Here we summarize r2SCAN calculations in VASP 6.6.1 of the maximum gap near the Fermi level, defect formation energy and outward shift of the neighbours for 6 point defects in crystals that contain antimony.

<table>
<tr><th>crystal</th><th>crystal structure</th><th>defect</th><th>max. gap near the Fermi level (eV)</th><th>defect formation energy (eV)</th><th>mean outward shift of neighbours (Å)</th></tr>
<tr><td>BiSbS3</td><td>–</td><td>Sb vacancy, sheet, cell of 19 atoms</td><td>0.561</td><td>3.12</td><td>0.0</td></tr>
<tr><td>AlGa2Sb3</td><td>P3m1</td><td>Al vacancy, cell of 23 atoms</td><td>0.387</td><td>2.46</td><td>−0.2</td></tr>
<tr><td>BiSbTe3</td><td>–</td><td>Te vacancy (next to 3 Bi and 3 Sb), sheet, cell of 19 atoms</td><td>0.445</td><td>1.83</td><td>−0.1</td></tr>
<tr><td>BiSbTe2Se</td><td>–</td><td>Te-on-Se antisite (next to 3 Sb), sheet, cell of 20 atoms</td><td>0.924</td><td>0.13</td><td>0.0</td></tr>
<tr><td>Al2GaInSb4</td><td>I-42m</td><td>In-on-Al antisite, cell of 32 atoms</td><td>0.869</td><td>0.09</td><td>0.1</td></tr>
<tr><td>SnBiSbS4</td><td>–</td><td>Bi-on-Sb antisite, sheet, cell of 28 atoms</td><td>0.913</td><td>−0.52</td><td>0.0</td></tr>
</table>

As a rule, the outward shift of the neighbours is larger where the maximum gap near the Fermi level is larger, with some exceptions. Compare the Te-on-Se antisite in BiSbTe2Se and the In-on-Al antisite in Al2GaInSb4. The maximum gap near the Fermi level is larger for the Te-on-Se antisite in BiSbTe2Se (0.924 eV against 0.869 eV), but the outward shift of the neighbours of the Te-on-Se antisite in BiSbTe2Se is smaller (0.0 Å against 0.1 Å), contrary to the trend. The maximum gap near the Fermi level is largest for the Te-on-Se antisite in BiSbTe2Se, with 0.924 eV, and smallest for the Al vacancy in AlGa2Sb3, with 0.387 eV. The defects are neutral, and their energies are for atoms exchanged with the pure elements.